We compute the maximum zone-centre phonon frequency without LO shift, minimum optical phonon frequency and density of 9 crystals of space group P-3m1 that contain germanium with PBEsol, using GPAW 26.7.0, and collect the results in the table.

```
crystal	max. phonon at Γ, no LO shift (cm⁻¹)	min. optical phonon at Γ (cm⁻¹)	density (g/cm³)
Pt2Ge3	199.1	23.6	11.49
GeSn2Te2Se	159.8	-39.9	6.49
Ge3Se2S	228.5	-78.5	5.48
Ge3C	899.8	50.1	5.46
Ge3Sn	273.1	36.1	5.44
SiGe5	386.0	39.9	4.83
Sc3Ge2Cl	271.1	95.8	4.32
Mg2GeO4	800.8	119.8	3.95
Si2Ge	488.9	69.7	3.40
```

Where the density is higher, the minimum optical phonon frequency is usually lower. Pt2Ge3 and Ge3Se2S run against this tendency: Pt2Ge3 has the higher density of the two (11.49 g/cm³ against 5.48 g/cm³), yet its minimum optical phonon frequency, 23.6 cm⁻¹, is higher than that of Ge3Se2S, −78.5 cm⁻¹. The density ranges from 3.40 g/cm³ for Si2Ge to 11.49 g/cm³ for Pt2Ge3. Despite a similar density, 5.48 g/cm³ for Ge3Se2S and 5.44 g/cm³ for Ge3Sn, the two differ clearly in the minimum optical phonon frequency: −78.5 cm⁻¹ against 36.1 cm⁻¹. Negative numbers in the phonon table mark imaginary frequencies. Where one appears, the structure is not stable in the form given.